# Films that contain magnesium: band gap, surface energy and density of states near the Fermi level

The table lists the band gap, surface energy and density of states near the Fermi level of 12 films that contain magnesium. All values were calculated with PBE in GPAW.

| crystal | crystal structure | film | band gap (eV) | surface energy (J/m²) | DOS within 0.2 eV of the Fermi level (states/eV per atom) |
|---|---|---|---|---|---|
| Li2Mg(100) | Cmcm | 7.3 Å | 0.00 | 0.597 | 0.657 |
| MgTiCu2(110) | P4/mmm | 4.4 Å | 0.00 | 1.280 | 0.817 |
| MgCd3(111) | Cu3Au type | 5.1 Å | 0.00 | 0.415 | 0.351 |
| MgCd(110) | Pmma | 4.1 Å | 0.00 | 0.674 | 0.500 |
| Mg3Ru2(001) | P4_132 | 3.5 Å | 0.00 | 1.407 | 1.026 |
| Mg5Ge(10-10) | R32 | 7.8 Å | 0.00 | 0.551 | 0.424 |
| MgNiBi(110) | half-Heusler | 4.4 Å | 0.00 | 0.769 | 0.803 |
| Ca6MgAu(100) | C2/m | 11.8 Å | 0.00 | 0.402 | 1.026 |
| MgPb(001) | C2/m | 21.4 Å | 0.00 | 0.351 | 0.445 |
| MgAlAg2(110) | Heusler | 4.6 Å | 0.00 | 0.732 | 0.296 |
| Mg3Au(0001) | P6_3/mmc | 12.8 Å | 0.00 | 0.869 | 0.341 |
| LiMgHgPd(110) | F-43m | 6.9 Å | 0.00 | 0.837 | 0.506 |

The surface energy varies without a clear pattern as the density of states near the Fermi level changes. Compare MgTiCu2(110) (density of states near the Fermi level 0.817 states/eV per atom) with MgNiBi(110) (density of states near the Fermi level 0.803 states/eV per atom). The density of states near the Fermi level is nearly the same. The surface energy is not: 1.280 J/m² against 0.769 J/m².